### Calculated lattice parameter a and transverse speed of sound of crystals of space group R32

The data set covers 12 crystals of space group R32. For each of them the lattice parameter a and transverse speed of sound were calculated in VASP with PBEsol, and the results are listed in the table.

```
crystal    a (Å)  transverse speed of sound (km/s)
W5Mo3      7.105                              2.84
Ti3Al2W3   7.087                              2.63
Zr2CdHgS6  6.607                              2.25
ZrCdO3     5.582                              2.55
ScInO3     5.408                              3.51
YGaO3      5.396                              3.34
MgHfO3     5.257                              3.25
AlInO3     5.192                              3.89
Ta3C2N     5.183                              3.66
Ta2NbN3    5.073                              4.37
ZnSiO3     4.916                              4.07
Al5Mo      4.909                              4.64
```

The transverse speed of sound is highest for Al5Mo, with 4.64 km/s, and lowest for Zr2CdHgS6, with 2.25 km/s. As a rule, though not without exceptions, the crystals whose lattice parameter a is larger are those whose transverse speed of sound is lower. An example that runs the other way is W5Mo3, whose lattice parameter a of 7.105 Å is larger than the 6.607 Å of Zr2CdHgS6, while its transverse speed of sound, 2.84 km/s, is higher than the 2.25 km/s found for Zr2CdHgS6.